This entry collects 14 films with (11-20) faces. For each one I list the ionisation energy and minimum direct gap, calculated in the unnamed plane-wave code at the r2SCAN level. Geometries: relaxed earlier with PBE, then kept fixed for these calculations.

```
crystal,crystal structure,film,ionisation energy (eV),minimum direct gap (eV)
CdHgS2(11-20),P3m1,4.2 Å,6.2,2.153
AlBAs2(11-20),R3m,13.0 Å,5.0,1.060
CaTiTeO2(11-20),P3m1,7.3 Å,4.3,1.177
ZnCdSe2(11-20),R3m,8.4 Å,6.0,1.970
GaInBAs3(11-20),P3m1,7.9 Å,5.0,1.196
AlGaPN(11-20),R3m,7.0 Å,5.0,0.971
BaCaGa4P4(11-20),P-3m1,3.9 Å,3.4,0.966
In4P3N(11-20),R3m,8.1 Å,5.5,1.080
AlAgTe2(11-20),R-3m,4.1 Å,5.8,2.575
LiNbO3(11-20),R3c,7.8 Å,7.5,3.443
LaAgO2(11-20),P6_3/mmc,3.8 Å,4.9,3.125
MgZnCdO3(11-20),P3m1,6.3 Å,5.3,1.367
GaIn4P5(11-20),R3m,4.2 Å,5.7,2.262
Y2Ni2BiSb(11-20),R3m,4.5 Å,3.5,0.436
```

Where the ionisation energy is higher, the minimum direct gap is usually larger too. The rule is not strict. One exception is In4P3N(11-20): its ionisation energy is higher than that of LaAgO2(11-20) (5.5 eV against 4.9 eV), yet its minimum direct gap is smaller (1.080 eV against 3.125 eV). Of all rows, LiNbO3(11-20) shows the highest ionisation energy, at 7.5 eV. The lowest ionisation energy belongs to BaCaGa4P4(11-20), at 3.4 eV.